Computed mean nearest-neighbour distance, surface energy and density of states near the Fermi level for films with (001) faces

For 10 films with (001) faces, the mean nearest-neighbour distance, surface energy and density of states near the Fermi level given here were obtained from PBE calculations carried out with VASP.

| crystal | crystal structure | film | mean nearest-neighbour distance (Å) | surface energy (J/m²) | DOS within 0.2 eV of the Fermi level (states/eV per atom) |
|---|---|---|---|---|---|
| Rh(001) | fcc | 9.6 Å | 2.659 | 2.4 | 1.61 |
| AlNi(001) | P2_13 | 9.3 Å | 2.410 | 1.8 | 0.37 |
| Cu(001) | fcc | 5.5 Å | 2.538 | 1.4 | 0.33 |
| CoPdSi2(001) | P2_1 | 14.0 Å | 2.349 | 1.1 | 0.44 |
| VO2(001) | rutile | 5.7 Å | 1.782 | 1.0 | 0.50 |
| ScZn2(001) | I4_1/amd | 5.9 Å | 2.740 | 0.9 | 0.81 |
| Sr2VO4(001) | I4/mmm | 12.8 Å | 2.129 | 0.6 | 0.37 |
| Mg2Zn(001) | C2/c | 12.5 Å | 2.927 | 0.6 | 0.36 |
| In(001) | bcc | 9.5 Å | 3.237 | 0.4 | 0.46 |
| LiO2(001) | Pnnm | 3.9 Å | 1.558 | 0.3 | 0.59 |

No consistent pattern links the mean nearest-neighbour distance to the density of states near the Fermi level among the crystals listed.